Crystals that contain antimony: bulk modulus, mean nearest-neighbour distance and Young's modulus

We calculated the bulk modulus, mean nearest-neighbour distance and Young's modulus of 11 crystals that contain antimony with PET-OMat-S. The calculations used UPET. The table gives the results. Unlike the other columns, the mean atomic mass needs no calculation. The formula gives it.

```
crystal       structure  bulk modulus (GPa)  mean nearest-neighbour distance (Å)  mean atomic mass (u)  Young's modulus (GPa)
Y4AlGaSb6            Pm                  25                                 2.87                 98.57                   28.5
In2SbP              R3m                  44                                 2.66                 95.59                   53.4
AlGa5Sb6           P31m                  44                                 2.69                 92.18                   68.5
Al3Ga4InSb8          Pm                  44                                 2.70                 90.55                   66.1
AlGa2Sb3           P3m1                  47                                 2.69                 88.62                   72.2
Mn2CoPdSb2          R3m                 106                                 2.54                 86.46                  104.5
Al4Bi2SbP          Pmm2                  49                                 2.63                 84.83                   68.8
Ga4B3Sb7            R3m                  58                                 2.45                 83.12                   84.7
AlIn3B2Sb3P3       P31m                  63                                 2.28                 70.94                   55.8
Mg6Sb2AsP          C2/m                  44                                 2.67                 49.52                   59.5
Li3Sb          P6_3/mmc                  28                                 2.71                 35.65                   56.3
```

For mean nearest-neighbour distance, Y4AlGaSb6 stands at the top with 2.87 Å. AlIn3B2Sb3P3 stands at the bottom with 2.28 Å. The mean nearest-neighbour distance largely runs against the bulk modulus. Crystals with a higher bulk modulus mostly show a smaller mean nearest-neighbour distance. Compare AlGa2Sb3 with In2SbP. The bulk modulus of AlGa2Sb3 is higher, at 47 GPa against 44 GPa. But its mean nearest-neighbour distance is larger, at 2.69 Å against 2.66 Å.